We run VASP with mBJ on 11 crystals that contain aluminium and report their calculated band gap and effective hole mass in the table. The structures come from a prior relaxation with r2SCAN. The formula alone fixes the mean atomic mass, so the calculations do not affect it.

| crystal | structure | band gap (eV) | mean atomic mass (u) | hole mass (mₑ) |
|---|---|---|---|---|
| LaY2AlO6 | Cmc2_1 | 5.228 | 43.97 | 2.342 |
| ScAlSnPbO6 | R3 | 3.453 | 49.38 | 2.109 |
| ScAlGa2In4O12 | P1 | 3.506 | 43.13 | 2.041 |
| LaAlO3 | R-3c | 4.402 | 42.78 | 1.780 |
| ScAlO3 | R3c | 5.852 | 23.99 | 1.364 |
| HfAl2O5 | Cmcm | 7.157 | 39.06 | 1.329 |
| Al3CuAs2Se2 | P-4m2 | 1.581 | 56.53 | 0.706 |
| Y3Al4N7 | C2/m | 2.076 | 33.76 | 0.705 |
| Al3B2P5 | R3m | 1.711 | 25.74 | 0.411 |
| Al6Sb2As3P | Pm | 1.405 | 55.10 | 0.304 |
| AlIn3Sb2P2 | Cmm2 | 0.725 | 84.61 | 0.192 |

A larger band gap tends to go with a larger effective hole mass in this set. An exception is HfAl2O5, whose band gap of 7.157 eV is larger than that of ScAlSnPbO6 (3.453 eV), while its effective hole mass, 1.329 mₑ, is smaller than that of ScAlSnPbO6, 2.109 mₑ.

ScAlO3 and ScAlGa2In4O12 likewise break the pattern. ScAlO3 shows the larger band gap, 5.852 eV compared with 3.506 eV, but its effective hole mass is smaller, at 1.364 mₑ compared with 2.041 mₑ for ScAlGa2In4O12. For the 6 crystals that contain oxygen, the mean effective hole mass is 1.828 mₑ, while the remaining crystals average 0.464 mₑ. Of all entries, LaY2AlO6 has the largest effective hole mass, at 2.342 mₑ, and AlIn3Sb2P2 has the smallest, at 0.192 mₑ. Calculations of this kind do not show whether all of these crystals can be made, and some of them exist only on paper.